Using PBE+D3(BJ) in VASP 6.6.1, we calculated the distance to the site's neighbours and change in volume per atom of 19 arsenic-doped crystals, and the results are listed below.

| crystal | crystal structure | defect | mean distance to neighbours (Å) | change in volume (%) |
|---|---|---|---|---|
| Ga2SeS | P6_3mc | As-doped, −1.5% biaxial strain in the (0001) plane, cell of 32 atoms | 2.39 | -1.6 |
| TiSnSe4 | P3m1 | As-doped, cell of 24 atoms | 2.57 | -1.5 |
| Hf2TeSe3 | P3m1 | As-doped, cell of 24 atoms | 2.64 | -1.4 |
| W2TeSe3 | P3m1 | As-doped, cell of 24 atoms | 2.56 | -1.4 |
| WMoSe3S | P3m1 | As-doped, −2% biaxial strain in the (0001) plane, cell of 24 atoms | 2.55 | -1.3 |
| Mo2TeS3 | P-6m2 | As-doped, cell of 36 atoms | 2.56 | -1.3 |
| PtTe2 | CdI2 type | As-doped, cell of 27 atoms | 2.58 | -1.2 |
| HfSnS4 | P3m1 | As-doped, cell of 24 atoms | 2.68 | -1.0 |
| ZrSnSe2S2 | Pm | As-doped, cell of 24 atoms | 2.76 | -1.0 |
| MoSeS | P-3m1 | As-doped, cell of 24 atoms | 2.55 | -0.9 |
| Ga3InSeS3 | P3m1 | As-doped, cell of 32 atoms | 2.40 | -0.9 |
| Sb4Te3Se3 | P-1 | As-doped, cell of 30 atoms | 2.76 | -0.9 |
| ZrHfSe3S3 | Pm | As-doped, cell of 32 atoms | 2.84 | -0.9 |
| ZrHfSe2S2 | P3m1 | As-doped, +1% biaxial strain in the (0001) plane, cell of 24 atoms | 2.66 | -0.7 |
| ZrHfS4 | P-3m1 | As-doped, cell of 36 atoms | 2.66 | -0.7 |
| W3MoSe4S4 | P-6m2 | As-doped, cell of 36 atoms | 2.54 | -0.5 |
| Sn4SeS7 | Pm | As-doped, cell of 24 atoms | 2.74 | -0.1 |
| TaMoTe2S2 | P-6m2 | As-doped, cell of 24 atoms | 2.60 | 0.3 |
| Pt2TeS3 | P3m1 | As-doped, cell of 24 atoms | 2.54 | 0.6 |

Of all entries, As-doped ZrHfSe3S3 has the largest distance to the site's neighbours at 2.84 Å, and As-doped Ga2SeS has the smallest distance to the site's neighbours at 2.39 Å. No clear pattern connects change in volume per atom with distance to the site's neighbours across the table. Splitting the table, the 4 entries that contain zirconium come out at a mean distance to the site's neighbours of 2.73 Å, compared with 2.58 Å for the remainder.